Gap between filled and empty levels, defect formation energy and maximum shift of a host atom for a set of point defects in crystals that contain sulfur

Using rev-vdW-DF2 as implemented in VASP, the gap between filled and empty levels, defect formation energy and maximum shift of a host atom of 16 point defects in crystals that contain sulfur were calculated. The results are shown below.

```
crystal,crystal structure,defect,gap between filled and empty levels (eV),defect formation energy (eV),max. shift of a host atom (Å)
Mo2Te2SeS,P3m1,"S-on-Se antisite, cell of 24 atoms",0.49,-0.48,0.03
WMoTe2S2,P-6m2,"Mo vacancy, cell of 23 atoms",0.00,2.53,0.09
Mo2TeS3,P3m1,"Te vacancy, cell of 23 atoms",0.13,1.50,0.09
MoTeS,P-3m1,"Mo-on-Te antisite, +3% biaxial strain in the (0001) plane, cell of 24 atoms",0.00,4.20,0.10
Mo4Se5S3,P3m1,"S vacancy (site 1 of 3), cell of 35 atoms",0.07,3.39,0.10
W2TeSe2S,P3m1,"Te vacancy, cell of 23 atoms",0.53,1.75,0.16
GaInS2,P6_3mc,"Ga-on-In antisite, cell of 32 atoms",0.89,-0.38,0.18
PtSnSe2S2,Pm,"Pt-on-Se antisite (next to 2 Pt and 1 Sn), cell of 24 atoms",0.56,1.22,0.36
W2Mo2Se7S,Pm,"Mo vacancy (next to 6 Se), cell of 23 atoms",0.00,4.79,0.49
MnPS3,C2/m,"S-on-P antisite, cell of 30 atoms",0.29,1.96,0.58
Sr2Pb2SO3,Fmm2,"S vacancy, cell of 31 atoms",0.00,3.13,0.72
PtSnS4,P3m1,"Pt vacancy, cell of 23 atoms",0.29,3.67,0.84
GeSb2S4,–,"Ge vacancy, sheet, cell of 27 atoms",0.30,0.96,1.00
WMoSe3S,P3m1,"Mo interstitial, cell of 25 atoms",0.00,2.74,1.03
Mo2Se3S,P3m1,"S interstitial, cell of 25 atoms",0.40,2.14,1.49
BiSCl,Pnma,"Bi interstitial, cell of 25 atoms",0.00,2.25,1.64
```

As a rule, though with some exceptions, the crystals with the higher defect formation energies have the smaller gaps between filled and empty levels. For the Pt vacancy in PtSnS4 (defect formation energy 3.67 eV, gap between filled and empty levels 0.29 eV) and the Bi interstitial in BiSCl (defect formation energy 2.25 eV, gap between filled and empty levels 0.00 eV), the tendency fails: the higher defect formation energy belongs to the Pt vacancy in PtSnS4, yet its gap between filled and empty levels is larger. Each defect is taken as neutral, and its energy is computed for atoms exchanged with the pure elements.